# Effective hole mass and effective electron mass across crystals of space group R-3

Table entries give the effective hole mass and effective electron mass for 6 crystals of space group R-3. These values come from r2SCAN calculations carried out in GPAW. The mean atomic mass requires no calculation of the crystal. It is fixed by the composition.

<table>
<tr><th>crystal</th><th>hole mass (mₑ)</th><th>mean atomic mass (u)</th><th>electron mass (mₑ)</th></tr>
<tr><td>LiNbO3</td><td>1.9</td><td>30</td><td>2.491</td></tr>
<tr><td>InTlB2O6</td><td>1.5</td><td>44</td><td>0.460</td></tr>
<tr><td>AgNbO3</td><td>2.3</td><td>50</td><td>1.831</td></tr>
<tr><td>Lu4Ti3O12</td><td>1.0</td><td>54</td><td>1.456</td></tr>
<tr><td>TaSn2BiO6</td><td>0.6</td><td>72</td><td>0.984</td></tr>
<tr><td>AlInSe3</td><td>0.6</td><td>76</td><td>0.072</td></tr>
</table>

Where the mean atomic mass is higher, the effective hole mass is mostly smaller. The tendency does not hold for AgNbO3 and LiNbO3. Of the two, AgNbO3 has the higher mean atomic mass, at 50 u compared with 30 u. Its effective hole mass, however, is larger: 2.3 mₑ compared with 1.9 mₑ.